Calculations with r2SCAN in the unnamed code provided the maximum atomic spin moment, distance to the site's neighbours, gap between filled and empty levels and change in volume per atom of the 10 point defects in crystals that contain oxygen collected in the following table.

```
crystal    crystal structure                      defect  max. spin moment of an atom (μB)  mean distance to neighbours (Å)  gap between filled and empty levels (eV)  change in volume (%)
PbTiO3                  P4mm  Ge-doped, cell of 30 atoms                              0.49                           2.4366                                       0.5                   8.1
Y2Sc4O9                   R3                     11.1% N                              0.67                           2.3565                                       1.5                   0.8
Al4CO4                Cmc2_1                    12.5% Pb                              0.38                           2.3144                                       1.0                   5.9
ZrO2                  P2_1/c                      25% Lu                              0.31                           2.2376                                       0.0                   2.8
SnO2                    Pbcn  Cd-doped, cell of 24 atoms                              0.27                           2.1685                                       0.2                   1.6
YTaO4                   P2/c  Sn-doped, cell of 24 atoms                              0.28                           2.0843                                       0.0                   0.7
CaSnO3                   R-3                    12.5% Ga                              0.12                           2.0285                                       0.0                  -1.0
ZnAlGaO4                Imma  Li-doped, cell of 28 atoms                              0.12                           1.9680                                       0.0                  -0.6
SiO2                P4_12_12                     12.5% C                              1.05                           1.8107                                       2.9                  10.0
Na3InP2O8               C2/m  Ge-doped, cell of 56 atoms                              0.66                           1.7455                                       0.7                   1.5
```

Crystals with a larger change in volume per atom generally have a larger maximum atomic spin moment as well, although the relation is not strict. Al4CO4 with 12.5% Pb and Y2Sc4O9 with 11.1% N do not follow the tendency. The change in volume per atom is 5.9 % for Al4CO4 with 12.5% Pb and 0.8 % for Y2Sc4O9 with 11.1% N, so larger for Al4CO4 with 12.5% Pb, while the maximum atomic spin moment of Al4CO4 with 12.5% Pb (0.38 μB) is smaller than that of Y2Sc4O9 with 11.1% N (0.67 μB). Among the crystals in the table, SiO2 with 12.5% C has the largest change in volume per atom, at 10.0 %, and CaSnO3 with 12.5% Ga has the smallest change in volume per atom, at -1.0 %.